## Survey of crystals that contain cadmium: formation energy and band gap

For 10 crystals that contain cadmium, the formation energy and band gap were calculated with r2SCAN+SOC, using the unnamed code. The table collects the results.

| crystal | formation energy (eV/atom) | band gap (eV) |
|---|---|---|
| GaCd3N (Pm-3m) | 0.49 | 0.00 |
| ScCd2Ru (Heusler) | −0.03 | 0.00 |
| AlCd2Cu5 (I4/mmm) | −0.05 | 0.00 |
| ZrCdSeC (P3m1) | −0.09 | 1.03 |
| CdHgSnSe3 (P3m1) | −0.37 | 0.51 |
| ZrCdCu2Te4 (Aem2) | −0.38 | 0.00 |
| CdHgTeS (P3m1) | −0.38 | 0.00 |
| ZnCdHgSe3 (P3m1) | −0.60 | 0.31 |
| ZnCdSe2 (Cm) | −0.78 | 1.25 |
| Cd3SeS2 (Imm2) | −0.80 | 1.26 |

- Crystals with a higher formation energy mostly have a smaller band gap.
- The tendency does not hold for ZrCdSeC and ZrCdCu2Te4. The formation energy of ZrCdSeC is higher (−0.09 eV/atom against −0.38 eV/atom), but its band gap is larger (1.03 eV against 0.00 eV).
- Averaged over the 5 crystals that contain selenium, the band gap is 0.87 eV. For the remaining crystals it is 0.00 eV.